## Lattice parameter a, minimum direct gap and density in crystals of space group P-3m1 that contain tellurium

None of the numbers in this table were measured. They are the lattice parameter a, minimum direct gap and density of 7 crystals of space group P-3m1 that contain tellurium, computed with LDA in CP2K.

```
crystal,a (Å),minimum direct gap (eV),density (g/cm³)
GeBi4Te7,4.3340,0.31,7.842
SnBi4Te7,4.3805,0.21,7.834
Ge2Bi2Te5,4.2672,0.41,7.446
GeBi2Sb2Te7,4.2947,0.16,7.260
Y2Ge2Te5,4.2151,0.88,6.053
Sc2Ge2Te5,4.0981,0.65,5.939
Sc4GeTe7,4.0562,0.89,5.723
```

The largest lattice parameter a belongs to SnBi4Te7 (4.3805 Å), while Sc4GeTe7 has the smallest (4.0562 Å). The lattice parameter a and the density are broadly linked, in that crystals with a larger lattice parameter a mostly show a higher density. One exception is SnBi4Te7. Its lattice parameter a of 4.3805 Å is larger than the 4.3340 Å of GeBi4Te7, but its density, at 7.834 g/cm³, is lower than that of GeBi4Te7, at 7.842 g/cm³.